For 6 films that contain fluorine, the electron affinity, band gap and ionisation energy were calculated with PBE in CP2K and collected in the table below. The geometries used here came from an earlier relaxation with LDA.

| crystal | crystal structure | film | electron affinity (eV) | band gap (eV) | ionisation energy (eV) |
|---|---|---|---|---|---|
| Na2YScF8(11-20) | – | 8 Å, Sc at the surface | 1.59 | 6.544 | 8.134 |
| NaYF4(11-20) | – | 8 Å, Y at the surface | 1.14 | 6.205 | 7.349 |
| RbGaF4(100) | I-4m2 | 14.8 Å | 3.62 | 4.870 | 8.491 |
| Na2YSbF8(11-20) | – | 8 Å, Sb at the surface | 1.64 | 4.814 | 6.459 |
| CaHfO2F2(11-20) | R3m | 5.5 Å | 2.40 | 4.527 | 6.929 |
| Na2YTlF8(11-20) | – | 8 Å, Tl at the surface | 4.13 | 3.585 | 7.711 |

The table showed a tendency for crystals of larger electron affinity to have a smaller band gap. An exception was Na2YScF8(11-20): its electron affinity of 1.59 eV was larger than the 1.14 eV of NaYF4(11-20), yet its band gap, 6.544 eV, was larger than that of NaYF4(11-20), 6.205 eV. Na2YTlF8(11-20) showed the largest electron affinity in the table (4.13 eV), while the smallest electron affinity, 1.14 eV, was found for NaYF4(11-20).